**Calculated elastic constant C11, electronic permittivity and birefringence for crystals that contain yttrium**

This table contains 6 crystals that contain yttrium with their elastic constant C11, electronic permittivity and birefringence, calculated with LDA in VASP.

<table>
<tr><th>crystal</th><th>structure</th><th>C11 (GPa)</th><th>electronic relative permittivity</th><th>birefringence, extraordinary less ordinary index</th></tr>
<tr><td>RbYTe2</td><td>R-3m</td><td>60.55</td><td>7.124</td><td>−0.453</td></tr>
<tr><td>La2YAlO6</td><td>R-3</td><td>288.98</td><td>4.773</td><td>−0.107</td></tr>
<tr><td>YTaO4</td><td>I-4m2</td><td>370.90</td><td>4.526</td><td>−0.109</td></tr>
<tr><td>LuYO3</td><td>P3m1</td><td>293.02</td><td>4.455</td><td>−0.033</td></tr>
<tr><td>YTaSi2O8</td><td>I-4m2</td><td>440.14</td><td>4.171</td><td>0.077</td></tr>
<tr><td>YAlO3</td><td>R-3</td><td>318.82</td><td>3.995</td><td>−0.041</td></tr>
</table>

The highest elastic constant C11 in the table is that of YTaSi2O8 (440.14 GPa), the lowest that of RbYTe2 (60.55 GPa). A higher elastic constant C11 mostly goes with a lower electronic permittivity. YTaO4 and LuYO3 do not follow this tendency. The elastic constant C11 of YTaO4 is higher (370.90 GPa vs. 293.02 GPa), yet its electronic permittivity is higher than that of LuYO3 (4.526 vs. 4.455).